# A table of density, volume per atom and formation energy for crystals that contain aluminium

Using SevenNet 0.13.0 with SevenNet-l3i5, the density, volume per atom and formation energy of 10 crystals that contain aluminium were calculated, and they are listed in the following table. The mean atomic mass is taken from the formula, so it is not an output of the calculations.

| crystal | structure | density (g/cm³) | volume per atom (Å³) | mean atomic mass (u) | formation energy (eV/atom) |
|---|---|---|---|---|---|
| AlCo2 | P-3m1 | 6.967 | 11.51 | 48.3 | -0.3646 |
| Al5Pt | P4/mmm | 5.763 | 15.85 | 55.0 | -0.3463 |
| AlInCu2O4 | P-31m | 5.718 | 12.08 | 41.6 | -1.5664 |
| AlCuGeAs2 | Pmmm | 5.010 | 20.75 | 62.6 | 0.1904 |
| YScAl2O6 | P2_1/c | 4.011 | 11.75 | 28.4 | -3.0872 |
| AlGaInP3 | C222_1 | 3.718 | 22.66 | 50.7 | -0.4222 |
| Al5InAs4P2 | Pmm2 | 3.599 | 23.50 | 50.9 | -0.4876 |
| CsAlSiO4 | Pna2_1 | 3.518 | 16.99 | 36.0 | -2.8006 |
| ScAlN2 | Cm | 3.395 | 12.22 | 25.0 | -1.4942 |
| ScAl3N4 | Cm | 3.273 | 11.54 | 22.7 | -1.4484 |

As a tendency, the formation energy increases with the mean atomic mass, so crystals with a higher mean atomic mass mostly show a higher formation energy. CsAlSiO4 goes against this tendency: its mean atomic mass is higher than that of ScAl3N4 (36.0 u against 22.7 u), yet its formation energy is lower (-2.8006 eV/atom against -1.4484 eV/atom). The comparison of Al5InAs4P2 and AlCo2 gives one more exception. For Al5InAs4P2, the mean atomic mass is 50.9 u and the formation energy is -0.4876 eV/atom, while for AlCo2 they are 48.3 u and -0.3646 eV/atom, so here the higher mean atomic mass comes with a formation energy that is lower. Among these crystals, the formation energy is highest for AlCuGeAs2 (0.1904 eV/atom) and lowest for YScAl2O6 (-3.0872 eV/atom).